### Outward shift of the neighbours and maximum shift of a host atom in point defects in crystals that contain silicon

This table covers 11 point defects in crystals that contain silicon. For each, it gives the outward shift of the neighbours and maximum shift of a host atom. We calculated them with r2SCAN in VASP.

| crystal | crystal structure | defect | mean outward shift of neighbours (Å) | max. shift of a host atom (Å) |
|---|---|---|---|---|
| Si9Ge | R3m | Ge-on-Si antisite (site 2 of 9), cell of 30 atoms | 0.03 | 0.04 |
| Mg2Si | antifluorite | Si-on-Mg antisite, cell of 24 atoms | −0.10 | 0.10 |
| W2MoSi6 | C222 | W vacancy, cell of 35 atoms | −0.08 | 0.13 |
| MoSi2 | P6_222 | Si vacancy, cell of 26 atoms | −0.04 | 0.17 |
| Si5Ge3 | Amm2 | Si vacancy (next to 2 Ge and 2 Si), cell of 31 atoms | −0.04 | 0.27 |
| Si4GeC3 | Amm2 | Ge-on-C antisite (site 2 of 2), cell of 32 atoms | 0.29 | 0.30 |
| Si3Ge | Pm | Si vacancy (site 1 of 9), cell of 23 atoms | −0.03 | 0.32 |
| Si3Sn | P-4m2 | Si vacancy (next to 4 Si), cell of 31 atoms | −0.29 | 0.36 |
| NbSi2C3 | P3m1 | C-on-Si antisite (site 1 of 2), cell of 24 atoms | −0.21 | 0.42 |
| Si2Sn | Pm | Si vacancy (site 3 of 8), cell of 23 atoms | −0.13 | 0.42 |
| SiC | Cm | Si vacancy (site 5 of 5), cell of 29 atoms | 0.20 | 0.79 |

In this table, the outward shift of the neighbours of the Ge-on-C antisite in Si4GeC3 is the largest, at 0.29 Å. That of the Si vacancy in Si3Sn is the smallest, at −0.29 Å. Knowing the outward shift of the neighbours of a crystal here says little about its maximum shift of a host atom. We can split the table in two. The 3 crystals that contain carbon average 0.09 Å in outward shift of the neighbours. The others average −0.08 Å.